# Crystals of space group P4/nmm: calculated Poisson's ratio and elastic constant C33

The table below lists the Poisson's ratio and elastic constant C33 of 9 crystals of space group P4/nmm. I calculated all values with PBE in VASP.

| crystal | Poisson's ratio | C33 (GPa) |
|---|---|---|
| HfTiN2 | 0.238 | 509.5 |
| ZrSiO | 0.234 | 403.4 |
| InAlN2 | 0.279 | 256.6 |
| SrTiN2 | 0.315 | 179.3 |
| WO3 | 0.256 | 164.8 |
| LiBeAs | 0.241 | 94.9 |
| NaLaSO | 0.307 | 88.4 |
| BaZnAsF | 0.292 | 67.8 |
| CsLiBrCl | 0.323 | 30.6 |

The highest Poisson's ratio in the table belongs to CsLiBrCl, at 0.323, and the lowest to ZrSiO, at 0.234. A higher Poisson's ratio usually goes with a lower elastic constant C33 here.

The tendency does not hold for InAlN2 and LiBeAs. The Poisson's ratio of InAlN2 is 0.279 and that of LiBeAs is 0.241, but the elastic constant C33 of InAlN2, 256.6 GPa, is higher than the 94.9 GPa of LiBeAs. The tendency is likewise broken by SrTiN2 and BaZnAsF: the Poisson's ratio is higher for SrTiN2 (0.315) than for BaZnAsF (0.292), but the elastic constant C33 is higher for SrTiN2 (179.3 GPa) than for BaZnAsF (67.8 GPa).